# Values of minimum direct gaps in a set of crystals that contain germanium

The table lists the minimum direct gaps of 17 crystals that contain germanium, calculated with GLLB-SC in GPAW. The geometries come from a prior relaxation with PBEsol. Mean atomic masses follow directly from the formulas and are not calculation results.

| crystal | structure | minimum direct gap (eV) | mean atomic mass (u) |
|---|---|---|---|
| Si3GeO8 | P3 | 8.277 | 23.7 |
| Si3GeO8 | P321 | 7.962 | 23.7 |
| SiGeO4 | Pc | 7.454 | 27.5 |
| ZrGeO4 | C2/m | 6.618 | 38.0 |
| Ge2SiN4 | I-42d | 4.324 | 32.8 |
| Zr3Ge3N8 | R3 | 3.910 | 43.1 |
| TiGeO3 | P4mm | 3.909 | 33.7 |
| HfGeO4 | Cmmm | 3.890 | 52.5 |
| Ge3N4 | I-43d | 3.287 | 39.1 |
| ZnGeN2 | Pna2_1 | 3.059 | 41.5 |
| Ge3SnO8 | Cmmm | 3.035 | 38.7 |
| MgGeO2 | Amm2 | 2.545 | 32.2 |
| K2GeAs2 | Ibam | 2.054 | 60.1 |
| SrGaGeH | P3m1 | 1.112 | 57.7 |
| Ge3Te2S | Cm | 0.794 | 84.2 |
| Ge2Bi2Te3SeS | Cm | 0.611 | 117.5 |
| Ge5SnTe6 | Pm | 0.476 | 104.0 |

- The largest minimum direct gap in the table belongs to Si3GeO8 (P3) (8.277 eV), the smallest minimum direct gap to Ge5SnTe6 (0.476 eV).
- Across the table, a higher mean atomic mass generally occurs with a smaller minimum direct gap.
- Compared with MgGeO2, Zr3Ge3N8 has a higher mean atomic mass (43.1 u versus 32.2 u) and yet a larger minimum direct gap (3.910 eV versus 2.545 eV).
- The mean atomic mass of ZrGeO4 (38.0 u) is close to that of Ge3SnO8 (38.7 u), yet their minimum direct gap values differ clearly (6.618 eV and 3.035 eV).
- Averaged over the 4 crystals that contain silicon, the minimum direct gap is 7.004 eV, against 2.715 eV for the rest.